Calculated density, volume per atom, lattice parameter c and density of states near the Fermi level for crystals of the WC type

The table below lists the density, volume per atom, lattice parameter c and density of states near the Fermi level of 9 crystals of the WC type. I calculated all values with r2SCAN in GPAW 26.7.0.

```
crystal	density (g/cm³)	volume per atom (Å³)	c (Å)	DOS within 0.2 eV of the Fermi level (states/eV per atom)
MoGe	8.847	15.82	3.557	0.36
LiMg	1.208	21.48	5.111	0.45
AlCo	5.897	12.10	3.811	0.48
LiIr	12.422	13.31	4.381	0.60
LiRh	6.870	13.28	4.340	0.83
MoB	7.803	11.36	2.987	0.90
TiCu	6.504	14.22	4.511	1.12
TiAg	7.614	16.98	4.855	1.33
PtRu	16.938	14.52	4.393	1.34
```

Of all the crystals in the table, LiMg has the largest lattice parameter c, 5.111 Å. The smallest lattice parameter c, 2.987 Å, belongs to MoB. The volume per atom and the lattice parameter c largely move in step: the larger the one, the larger the other, as a rule. The tendency does not hold for MoGe compared with LiIr. Although the volume per atom of MoGe is larger (15.82 Å³ against 13.31 Å³), its lattice parameter c, 3.557 Å, is smaller than the 4.381 Å of LiIr. Averaging the lattice parameter c gives 4.611 Å for the 3 crystals that contain lithium and 4.019 Å for all the others.